Calculated Debye temperature, Young's modulus and Poisson's ratio of crystals that contain tantalum

For 11 crystals that contain tantalum, the table gives the Debye temperature, Young's modulus and Poisson's ratio, all calculated in MACE at the MACE-MPA-0 level.

```
crystal              elastic Debye temperature (K)  Young's modulus (GPa)  Poisson's ratio
Ta4Fe4BiSb3 (P-43m)                         298.17                  175.7           0.3657
Ti3TaC4 (Pm-3m)                             819.81                  530.2           0.2050
TaNbCo4 (R-3m)                              375.61                  205.8           0.3564
HfTa2C3 (P-3m1)                             592.06                  561.6           0.2348
TaNb3N4 (Cm)                                600.16                  409.1           0.3058
Li5TaS5 (C2/m)                              350.65                   61.2           0.2744
YTaW2Mo2 (Imm2)                             280.40                  165.1           0.3574
YTaSi2O8 (I-4m2)                            584.31                  224.8           0.3072
Ti3Ta2Ru5 (P2/m)                            325.37                  175.2           0.3707
Ta2NbSi4Ge2 (C2)                            523.64                  333.7           0.2479
HfTaNbSi6 (P2)                              538.50                  309.0           0.2568
```

Among these, HfTa2C3 has the highest Young's modulus (561.6 GPa) and Li5TaS5 has the lowest Young's modulus (61.2 GPa). Crystals with a higher Debye temperature tend to have a higher Young's modulus as well. Li5TaS5 and Ta4Fe4BiSb3 go against the trend. With 350.65 K against 298.17 K, Li5TaS5 has the higher Debye temperature, yet its Young's modulus of 61.2 GPa is lower than the 175.7 GPa of Ta4Fe4BiSb3. Compare HfTa2C3 and YTaSi2O8: almost the same Debye temperature, at 592.06 K and 584.31 K, but a Young's modulus of 561.6 GPa against 224.8 GPa.